Band gaps across crystals that contain oxygen

We calculate the band gaps of 15 crystals that contain oxygen with r2SCAN, using VASP, and collect the results in the table below. A relaxation with PBE provides the crystal structures used here. The calculations do not produce the mean atomic mass, which follows from the chemical formula.

```
crystal	structure	mean atomic mass (u)	band gap (eV)
LaPb2BiO6	P4/mmm	86	0.0
Ba2SnPbO6	P4/mmm	70	0.0
TaSbO5	Pm	55	1.5
SnO2	I4_1/amd	50	1.9
Al2RuBiO6	R3	46	0.0
TaNbV2O8	Pm	42	0.0
TiAl2BiO6	R3	41	0.0
AlInO3	R3c	38	2.9
SnSiO4	Pnc2	35	2.8
Al2GaInO6	P-6m2	33	2.4
Al2TeO6	P4_2/mnm	31	2.4
ZrSiO4	P-6m2	31	5.4
YSc2AlO6	R3	30	4.9
Ca4Al6SO12	I-43m	24	4.2
Li2ZrAlBO6	R3m	22	3.6
```

For the 3 crystals that contain bismuth, we find a mean band gap of 0.0 eV. The remaining crystals average 2.7 eV. In most cases, the crystal with the higher mean atomic mass has the smaller band gap. Compared with TaNbV2O8, TaSbO5 has a higher mean atomic mass (55 u against 42 u) but a larger band gap (1.5 eV against 0.0 eV), contrary to the trend.